### Calculated density, lattice parameter a and band gap for crystals with the spinel structure

Calculations with PBE in Quantum ESPRESSO give the density, lattice parameter a and band gap shown here. The set holds 11 crystals with the spinel structure.

| crystal | density (g/cm³) | a (Å) | band gap (eV) |
|---|---|---|---|
| In2CuO4 | 6.455 | 9.03 | 0.00 |
| CoRh2O4 | 6.971 | 8.56 | 0.44 |
| LiTi2Te4 | 5.248 | 11.58 | 0.00 |
| LiTi2S4 | 2.925 | 10.16 | 0.00 |
| Si2GeN4 | 4.879 | 7.95 | 3.03 |
| CuRh2S4 | 5.494 | 9.87 | 0.00 |
| Al2CdS4 | 3.504 | 10.38 | 2.43 |
| CdCo2O4 | 6.507 | 8.44 | 0.75 |
| Al2CuO4 | 4.421 | 8.17 | 0.00 |
| Al2CdTe4 | 5.327 | 11.91 | 0.58 |
| Al2CdSe4 | 4.858 | 10.97 | 1.22 |

No clear link between band gap and density appears here.

Band gaps calculated with PBE are usually smaller than measured ones.